## Films with (001) faces that contain oxygen: surface energy and electron affinity

Below are PBEsol values of surface energy and electron affinity for 9 films with (001) faces that contain oxygen, obtained with VASP.

\begin{tabular}{lrrrr}
\hline
crystal & crystal structure & film & surface energy (J/m²) & electron affinity (eV) \\
\hline
LiInO2(001) & I4\_1/amd & 4.6 Å & 0.883 & 4.664 \\
Al2Ge2O7(001) & C2/c & 4.6 Å & 1.474 & 3.320 \\
HfTiO4(001) & C2/m & 21.7 Å & 0.953 & 4.025 \\
LuVO4(001) & I4\_1/a & 8.2 Å & 0.772 & 4.865 \\
Mg4ZnO5(001) & Immm & 7.5 Å & 2.356 & 3.050 \\
ZrTiO4(001) & I4\_1/a & 5.2 Å & 1.010 & 4.197 \\
LiAlO2(001) & P4\_12\_12 & 6.3 Å & 1.673 & 2.532 \\
HfO2(001) & P4\_2/mnm & 9.6 Å & 1.891 & 2.068 \\
AlNO4(001) & P2\_1 & 7.9 Å & -1.022 & 6.398 \\
\hline
\end{tabular}

Crystals with a larger electron affinity mostly have a lower surface energy. An exception is Mg4ZnO5(001): its electron affinity is larger than that of LiAlO2(001) (3.050 eV against 2.532 eV), yet its surface energy is higher (2.356 J/m² against 1.673 J/m²).